# Distance to the site's neighbours and density of states near the Fermi level of zinc-doped crystals

Here are the distance to the site's neighbours and density of states near the Fermi level I got for 9 zinc-doped crystals. All values were calculated in the unnamed code with HISS.

| crystal | crystal structure | defect | mean distance to neighbours (Å) | DOS within 0.4 eV of the Fermi level (states/eV per atom) |
|---|---|---|---|---|
| Ti | hcp | Zn-doped, cell of 36 atoms | 2.8651 | 0.6 |
| AlGa8Ni6 | R-3 | Zn-doped, cell of 30 atoms | 2.4375 | 0.2 |
| La4InTe3 | I4/mmm | Zn-doped, cell of 32 atoms | 3.1906 | 0.4 |
| Ti10Ga6C | P-31m | Zn-doped, cell of 51 atoms | 2.8230 | 0.6 |
| AlCuPt2 | P4/mmm | Zn-doped, cell of 32 atoms | 2.7076 | 0.2 |
| MnAl2Si | P6_3/mmc | Zn-doped, cell of 32 atoms | 2.6321 | 0.3 |
| AlCo | CsCl type | Zn-doped, cell of 32 atoms | 2.4466 | 0.1 |
| TiAlCu2 | Heusler | Zn-doped, cell of 32 atoms | 2.5909 | 0.3 |
| Nb | bcc | Zn-doped, cell of 32 atoms | 2.8238 | 1.0 |

The smallest distance to the site's neighbours belonged to Zn-doped AlGa8Ni6 (2.4375 Å) and the largest distance to the site's neighbours to Zn-doped La4InTe3 (3.1906 Å). There was a general tendency for a higher density of states near the Fermi level to go with a larger distance to the site's neighbours. This did not hold for Zn-doped TiAlCu2 compared with Zn-doped AlCuPt2. With a higher density of states near the Fermi level of 0.3 states/eV per atom against 0.2 states/eV per atom, Zn-doped TiAlCu2 still had a smaller distance to the site's neighbours, 2.5909 Å against 2.7076 Å. Averaged over the 5 crystals that contain aluminium, the distance to the site's neighbours was 2.5629 Å. For the others the mean was 2.9256 Å.